### A look at the volume per atom, net spin moment per atom and band gap of crystals that contain chromium

For this comparison I took 8 crystals that contain chromium and calculated their volume per atom, net spin moment per atom and band gap with PBE, using SIESTA.

| crystal | volume per atom (Å³) | net moment per atom (μB) | band gap (eV) |
|---|---|---|---|
| NaCrS2 (R-3m) | 18.160 | 0.750 | 1.109 |
| ZnCr4FeS8 (F-43m) | 18.106 | 1.143 | 0.000 |
| KLaCrO4 (Cmmm) | 13.458 | 0.286 | 0.000 |
| CrPdO2 (C2/m) | 11.356 | 0.000 | 0.000 |
| LiCrS2 (P-3m1) | 16.016 | 0.750 | 0.895 |
| ZnCr2S4 (spinel) | 18.282 | 0.857 | 0.237 |
| MnCrO4 (Cmmm) | 9.501 | 0.162 | 0.000 |
| KCrS2 (R-3m) | 20.650 | 0.750 | 1.216 |

I see a general tendency for the volume per atom to be larger when the band gap is larger. It is a tendency, not a law. The tendency does not hold for NaCrS2 compared with ZnCr2S4. Although the band gap of NaCrS2 is larger (1.109 eV against 0.237 eV), its volume per atom, 18.160 Å³, is smaller than the 18.282 Å³ of ZnCr2S4. With PBE, volumes usually come out slightly larger than measured ones, which makes the densities slightly too low.